## Table of lattice parameter b, lattice parameter a and density for crystals of space group Pc that contain tellurium

For 6 crystals of space group Pc that contain tellurium, we calculated the lattice parameter b, lattice parameter a and density with PET-MAD-S 1.6, using UPET. The results are collected in the table. Unlike the other columns, the mean atomic mass comes straight from the formula and not from the calculations.

<table>
<tr><th>crystal</th><th>b (Å)</th><th>a (Å)</th><th>density (g/cm³)</th><th>mean atomic mass (u)</th></tr>
<tr><td>Pd2TeSeS2</td><td>5.87</td><td>5.750</td><td>5.81</td><td>81</td></tr>
<tr><td>AlGaCu2Te4</td><td>8.55</td><td>7.367</td><td>5.56</td><td>92</td></tr>
<tr><td>ZnCd2HgTe2Se2</td><td>8.84</td><td>7.634</td><td>6.18</td><td>113</td></tr>
<tr><td>HfTiTe4</td><td>6.85</td><td>6.874</td><td>7.36</td><td>123</td></tr>
<tr><td>ZrWTe4</td><td>6.81</td><td>6.944</td><td>7.79</td><td>131</td></tr>
<tr><td>SnPbTeSe</td><td>8.64</td><td>8.500</td><td>6.73</td><td>133</td></tr>
</table>

The largest lattice parameter a in the table belongs to SnPbTeSe and the smallest lattice parameter a to Pd2TeSeS2. As a tendency, a crystal with a larger lattice parameter a also has a larger lattice parameter b. ZrWTe4 and HfTiTe4 go against this tendency. The lattice parameter a is 6.944 Å for ZrWTe4 and 6.874 Å for HfTiTe4, so it is larger for ZrWTe4, but the lattice parameter b of ZrWTe4 is smaller: 6.81 Å compared with 6.85 Å. Whether all of these crystals can be made is not something these calculations can show. Some exist only as computed structures.